## Computed ionisation energy, mean nearest-neighbour distance and band gap for single layers

We calculated the ionisation energy, mean nearest-neighbour distance and band gap of 16 single layers with WC in Quantum ESPRESSO 7.5, and the results are listed below.

```
crystal	ionisation energy (eV)	mean nearest-neighbour distance (Å)	band gap (eV)
BN	5.874	1.45	4.636
AlBN2	5.310	1.53	3.360
GeO	5.548	2.08	2.098
PbO	4.827	2.23	2.662
SnO	5.483	2.23	2.990
GeS	4.600	2.38	1.284
Al2SeS	6.072	2.38	1.990
GaSe	5.880	2.45	2.072
ZnCl2	7.754	2.45	4.605
GeSe	4.327	2.51	0.889
MgCl2	8.232	2.51	6.024
WMoSe4	5.238	2.52	1.546
Mo3Te2Se4	5.136	2.56	1.391
Mo3Te4Se2	5.017	2.61	1.275
InBr3	7.272	2.69	2.991
InI3	6.284	2.92	1.794
```

Of all the crystals in the table, MgCl2 has the highest ionisation energy at 8.232 eV, while GeSe has the lowest ionisation energy at 4.327 eV. The ionisation energy and the band gap mostly go up together in this table: a higher ionisation energy usually comes with a larger band gap.

Not all crystals follow this pattern. The ionisation energy is higher for InI3 (6.284 eV) than for AlBN2 (5.310 eV), whereas the band gap of InI3 (1.794 eV) is smaller than that of AlBN2 (3.360 eV). Al2SeS is a further exception. Its ionisation energy is higher than that of SnO (6.072 eV against 5.483 eV), yet its band gap is smaller than that of SnO (1.990 eV against 2.990 eV). The 3 crystals that contain germanium have a mean ionisation energy of 4.825 eV. The others average 6.029 eV.